### Point defects in crystals that contain aluminium: maximum atomic spin moment and gap between filled and empty levels

What follows are the calculated maximum atomic spin moment and gap between filled and empty levels of 8 point defects in crystals that contain aluminium. The method was revTPSS, and the program was VASP 6.6.1. Before these calculations, the structures had already been relaxed with PBEsol.

```
crystal    crystal structure                                            defect  max. spin moment of an atom (μB)  gap between filled and empty levels (eV)
Al4GaInN6                 Cm                  H interstitial, cell of 37 atoms                              0.16                                     0.000
AlN                 wurtzite  6.25% Pb, +1% biaxial strain in the (0001) plane                              0.17                                     0.064
Al3GaB2N6               P31m                                            25% Hg                              0.17                                     0.000
ScAl5N6                   Cm                        Si-doped, cell of 36 atoms                              0.20                                     0.000
V3Al3N8                   R3                                           6.25% C                              0.23                                     0.000
Sc2AlGaO6                 R3                      Al vacancy, cell of 39 atoms                              0.38                                     0.030
AlGa3O6                   Cm        Ga vacancy (site 3 of 3), cell of 29 atoms                              0.64                                     0.137
TaAlO4                  P2/c                        Mo-doped, cell of 24 atoms                              0.79                                     0.340
```

There is a clear tendency here. The maximum atomic spin moment is usually larger when the gap between filled and empty levels is larger. The tendency does not hold for AlN with 6.25% Pb and V3Al3N8 with 6.25% C. Of the two, AlN with 6.25% Pb has the larger gap between filled and empty levels, at 0.064 eV compared with 0.000 eV. But its maximum atomic spin moment of 0.17 μB is smaller than the 0.23 μB of V3Al3N8 with 6.25% C. Split the table in two. The 3 crystals that contain oxygen average 0.169 eV in gap between filled and empty levels, and the remaining ones average 0.013 eV.